Effective electron mass, minimum direct gap and effective hole mass of crystals that contain germanium

This page collects calculated effective electron mass, minimum direct gap and effective hole mass for 7 crystals that contain germanium. The calculations were carried out in GPAW at the GLLB-SC level. The calculations were done on structures that had previously been relaxed with PBEsol. The mean atomic mass is not a calculated result but follows from the formula.

\begin{tabular}{lrrrrr}
\hline
crystal & structure & electron mass (mₑ) & minimum direct gap (eV) & mean atomic mass (u) & hole mass (mₑ) \\
\hline
Si3GeO8 & Pmmm & 0.48 & 6.456 & 24 & 1.49 \\
Si8GeSnC10 & Pm & 0.34 & 2.118 & 27 & 0.66 \\
Ge3SnO8 & Immm & 0.26 & 3.080 & 39 & 1.71 \\
ZnGeN2 & R-3m & 0.34 & 2.063 & 42 & 0.76 \\
TiPtGe & half-Heusler & 0.55 & 2.317 & 105 & 0.62 \\
ZrPtGe & half-Heusler & 0.91 & 2.288 & 120 & 0.37 \\
HfPtGe & half-Heusler & 0.85 & 1.734 & 149 & 0.31 \\
\hline
\end{tabular}

Crystals with a larger effective hole mass tend to have a smaller effective electron mass. An exception is found for Si3GeO8 and Si8GeSnC10: the effective hole mass of Si3GeO8 is larger (1.49 mₑ against 0.66 mₑ), yet its effective electron mass is larger (0.48 mₑ against 0.34 mₑ). The effective electron mass does not follow a single direction down the group (TiPtGe 0.55 mₑ, ZrPtGe 0.91 mₑ, HfPtGe 0.85 mₑ).